The following table gives calculated values for 11 crystals that contain arsenic: the Poisson's ratio, mean nearest-neighbour distance, elastic constant C33 and Debye temperature, obtained with PBEsol in the unnamed plane-wave code.

```
crystal             Poisson's ratio  mean nearest-neighbour distance (Å)  C33 (GPa)  elastic Debye temperature (K)
Al2GaB3As6 (P3m1)             0.240                               2.1921        244                            440
SrCa2As2 (P-3m1)              0.268                               2.9657         44                            264
Al3Sb2As (P3m1)               0.277                               2.5679        121                            302
Ga7Sb2As2P3 (R3m)             0.247                               2.4289        140                            332
CuGeAsSe (R3m)                0.328                               2.3617        135                            269
In2SbAs (P3m1)                0.301                               2.6869         89                            208
Li5MoAs2N (P4/mmm)            0.223                               2.2056        294                            503
ZrPd7As2 (I4/mmm)             0.377                               2.5712        201                            282
In6SbAs3P2 (P3m1)             0.303                               2.6104        110                            237
Ga5AsP4 (R3m)                 0.242                               2.3616        168                            409
Al4SbAsP2 (R3m)               0.272                               2.4197        143                            398
```

No crystal in the table has a mean nearest-neighbour distance above that of SrCa2As2, which is 2.9657 Å, and none has one below that of Al2GaB3As6, which is 2.1921 Å. As a tendency, a higher Debye temperature goes with a smaller mean nearest-neighbour distance. A few crystals may depart from it. Compare Al3Sb2As with CuGeAsSe: the Debye temperature is higher for Al3Sb2As (302 K) than for CuGeAsSe (269 K), while the mean nearest-neighbour distance of Al3Sb2As (2.5679 Å) is larger than that of CuGeAsSe (2.3617 Å). This is an exception to the tendency. SrCa2As2 and CuGeAsSe have nearly the same Debye temperature (264 K and 269 K), but clearly different values of mean nearest-neighbour distance: 2.9657 Å and 2.3617 Å.